A table of crystals that contain nickel with their formation energy, shear modulus and volume per atom

Let us work through a set of 12 crystals that contain nickel. Their formation energy, shear modulus and volume per atom were calculated with SevenNet at the SevenNet-l3i5 level and are listed below.

| crystal | formation energy (eV/atom) | shear modulus (GPa) | volume per atom (Å³) |
|---|---|---|---|
| MnAl4Co2Ni (Cmmm) | -0.5784 | 72.5 | 12.1 |
| Ni3PdSi2Ge2 (Pm) | -0.4273 | 39.7 | 13.7 |
| Co2NiCuSn4 (C2/m) | -0.0711 | 19.8 | 17.7 |
| Ni3Pd (Pmmn) | 0.0095 | 53.3 | 12.1 |
| VCo2Ni2Si3 (Pm) | -0.4430 | 41.5 | 11.6 |
| Ni3Ir2RuSi3 (Amm2) | -0.5763 | 65.9 | 12.4 |
| TiAl9Ni2Pt3 (R3) | -0.7337 | 37.6 | 15.8 |
| NiPdPt2Ge4 (P2_1) | -0.4430 | 27.7 | 16.0 |
| Co2Ni5Pt (P4/mmm) | -0.0190 | 96.2 | 11.5 |
| In5Ni6Pd (Imm2) | -0.1623 | 36.9 | 17.0 |
| NiPdGe (P6_3/mmc) | -0.3791 | 36.3 | 13.6 |
| NiRuSiGe (Pm) | -0.4540 | 60.1 | 13.7 |

In most rows, the shear modulus is lower when the volume per atom is larger. This is a tendency rather than a strict rule. A departure from this is found for Ni3Ir2RuSi3 and VCo2Ni2Si3. Although the volume per atom of Ni3Ir2RuSi3 is larger (12.4 Å³ versus 11.6 Å³), its shear modulus is higher (65.9 GPa versus 41.5 GPa). Here is one more exception to the tendency. Compare TiAl9Ni2Pt3 (volume per atom: 15.8 Å³, shear modulus: 37.6 GPa) with NiPdGe (volume per atom: 13.6 Å³, shear modulus: 36.3 GPa). Of the two, TiAl9Ni2Pt3 has the larger volume per atom, but its shear modulus is higher. Compare VCo2Ni2Si3 and Co2Ni5Pt. Their volume per atom is nearly the same (11.6 Å³ and 11.5 Å³), but their shear modulus differs clearly: 41.5 GPa against 96.2 GPa. Of all the crystals listed, Co2Ni5Pt has the highest shear modulus, 96.2 GPa, while Co2NiCuSn4 has the lowest, 19.8 GPa.